### Band gap and lattice parameter a of crystals of space group P-4m2 that contain phosphorus

The table below gathers 10 crystals of space group P-4m2 that contain phosphorus and gives their band gap and lattice parameter a, all calculated with PBE+D3 in CP2K.

```json
[
  {"crystal": "GaAlP2", "band gap (eV)": 1.64, "a (Å)": 3.88},
  {"crystal": "AlGa2InP4", "band gap (eV)": 1.35, "a (Å)": 3.95},
  {"crystal": "Ga2AsP", "band gap (eV)": 0.85, "a (Å)": 3.96},
  {"crystal": "Al2SbP", "band gap (eV)": 0.62, "a (Å)": 4.12},
  {"crystal": "B2PN", "band gap (eV)": 0.53, "a (Å)": 2.89},
  {"crystal": "Mg2CdP2", "band gap (eV)": 0.00, "a (Å)": 3.80},
  {"crystal": "In2AsP", "band gap (eV)": 0.00, "a (Å)": 4.28},
  {"crystal": "Mg2CdAsP", "band gap (eV)": 0.00, "a (Å)": 3.86},
  {"crystal": "In2SbP", "band gap (eV)": 0.00, "a (Å)": 4.44},
  {"crystal": "In2PN", "band gap (eV)": 0.00, "a (Å)": 3.89}
]
```

Among the 3 entries that contain gallium, the mean band gap is 1.28 eV, while for the others it is 0.16 eV. The band gap and the lattice parameter a show no clear connection in this table.